**Maximum zone-centre phonon frequency without LO shift, density and formation energy of crystals that contain bismuth**

Logged here are 13 crystals that contain bismuth with their maximum zone-centre phonon frequency without LO shift, density and formation energy, computed at the PET-OMAD-S level using UPET. The mean atomic mass is not a calculated result. It follows directly from the formula.

```
crystal     structure  max. phonon at Γ, no LO shift (cm⁻¹)  density (g/cm³)  mean atomic mass (u)  formation energy (eV/atom)
Ge2Bi2Te5          Cm                                 160.5            7.092                133.47                       −0.11
TlBiCl4          Cmmm                                 252.1            4.465                 92.53                       −0.99
AuBiS2           P3m1                                 271.1            7.460                117.52                        0.01
InPd2Bi        Pmn2_1                                 178.1           11.473                134.16                       −0.41
Al2InBi2As         Cm                                 321.5            6.046                110.28                       −0.02
Al4Bi2SbAs      P-42m                                 327.2            5.215                 90.32                       −0.05
Ca2Bi          I4/mmm                                 216.4            5.000                 96.38                       −0.81
MgGeBiP           R3m                                 393.4            5.526                 84.22                       −0.03
CdBi2S4         I-42d                                 299.3            6.071                 94.09                       −0.41
AlIn2BiP2        P3m1                                 399.9            5.420                 87.92                       −0.12
Ga4BiSb3         Amm2                                 208.0            6.053                106.64                       −0.07
BiSbTe2Se        Imm2                                 150.4            7.424                132.98                       −0.08
Ag6BiPS6           R3                                 425.9            6.093                 77.11                       −0.12
```

The maximum zone-centre phonon frequency without LO shift is highest for Ag6BiPS6 (425.9 cm⁻¹) and lowest for BiSbTe2Se (150.4 cm⁻¹). There is a general tendency in the table for a higher maximum zone-centre phonon frequency without LO shift to go with a lower mean atomic mass, although it does not hold for every pair. Al2InBi2As goes against this: its maximum zone-centre phonon frequency without LO shift is higher than that of TlBiCl4 (321.5 cm⁻¹ against 252.1 cm⁻¹), yet its mean atomic mass is higher (110.28 u against 92.53 u). Splitting the table, the 3 crystals that contain phosphorus average 406.4 cm⁻¹ in maximum zone-centre phonon frequency without LO shift, and the rest average 238.5 cm⁻¹.